Calculations with PBEsol in GPAW supply the band gaps of 13 crystals that contain sodium, and these values make up the table below. Before these calculations, the structures were relaxed with a different method, PBE. The mean atomic mass requires no calculation of the kind described above, since it is fixed by the formula.

| crystal | mean atomic mass (u) | band gap (eV) |
|---|---|---|
| Na4ZrCO6 (C2) | 24 | 3.44 |
| NaCl (rock salt) | 29 | 4.82 |
| NaBF4 (Cmcm) | 18 | 7.76 |
| NaLiO (half-Heusler) | 15 | 2.84 |
| Na2LiBi3S6 (C2/m) | 73 | 1.30 |
| NaTaO3 (R3c) | 50 | 2.62 |
| Na2ZnS2 (P2_1/c) | 35 | 2.19 |
| Na4Tl3Cd (P-4m2) | 102 | 0.00 |
| Ba2NaLiSb2 (P-62m) | 91 | 0.70 |
| CsRbNa4B2O6 (Pmm2) | 31 | 2.95 |
| NaAgO (I4/mmm) | 49 | 1.23 |
| KNaCo4Se4 (C2/m) | 61 | 0.00 |
| NaLiNbVS6 (R3) | 37 | 0.67 |

In most cases, the crystals whose mean atomic mass is higher are those whose band gap is smaller. One exception is NaCl. Its mean atomic mass of 29 u exceeds the 15 u of NaLiO, while its band gap, at 4.82 eV, is larger than that of NaLiO, at 2.84 eV. Consider, too, Na2LiBi3S6 and NaLiNbVS6. Here Na2LiBi3S6 has the higher mean atomic mass, 73 u against 37 u, while its band gap of 1.30 eV is larger than that of NaLiNbVS6 (0.67 eV).